This table holds calculated lattice parameter c, band gap and volume per atom for 7 crystals of space group P-42_1m. The method was LAK, run in VASP. The mean atomic mass was worked out from the formula. The calculations did not produce it.

| crystal | c (Å) | band gap (eV) | volume per atom (Å³) | mean atomic mass (u) |
|---|---|---|---|---|
| HfSnO4 | 6.46 | 3.5 | 12.456 | 60.20 |
| GeSnO4 | 6.13 | 1.9 | 10.876 | 42.56 |
| Sr2CdSi2O7 | 5.20 | 4.0 | 15.081 | 37.98 |
| SnSiO4 | 5.92 | 3.1 | 9.924 | 35.13 |
| Sr2MgSi2O7 | 5.19 | 5.2 | 13.945 | 30.64 |
| ZrSiO4 | 6.05 | 3.3 | 10.346 | 30.55 |
| TiSiO4 | 5.73 | 2.1 | 9.217 | 23.32 |

For Sr2MgSi2O7, the band gap is 5.2 eV. No other crystal here reaches that. At the other end stands GeSnO4, with 1.9 eV. In most pairs of crystals, the one with the larger band gap also has the larger volume per atom. SnSiO4 is an exception. Its band gap is larger than that of GeSnO4, 3.1 eV against 1.9 eV. Yet its volume per atom is smaller, 9.924 Å³ against 10.876 Å³.